Listed below are 12 crystals of space group Ama2 that contain selenium. For each, the formation energy and band gap were obtained by calculation with PBE in VASP 6.6.1.

```
crystal     formation energy (eV/atom)  band gap (eV)
GaInAg2Se4                       -0.37           0.00
AlCuSiSe4                        -0.41           0.00
SrCu2PbSe4                       -0.64           0.00
Cu2ZnSnSe4                       -0.34           0.00
AlGaAg2Se4                       -0.46           0.00
SrCu2SnSe4                       -0.71           0.32
LiGaSe2                          -0.86           0.38
In2CdSe4                         -0.56           0.53
SrTiCu2Se4                       -0.94           0.76
Zn4TeSe2S                        -0.64           1.07
ZnAl2Se4                         -0.81           1.60
Li3PSeS3                         -0.89           2.43
```

Crystals with a higher formation energy tend to have a smaller band gap. Of Zn4TeSe2S and LiGaSe2, it is Zn4TeSe2S that has the higher formation energy (-0.64 eV/atom, against -0.86 eV/atom for LiGaSe2). Its band gap, however, is larger: 1.07 eV against 0.38 eV.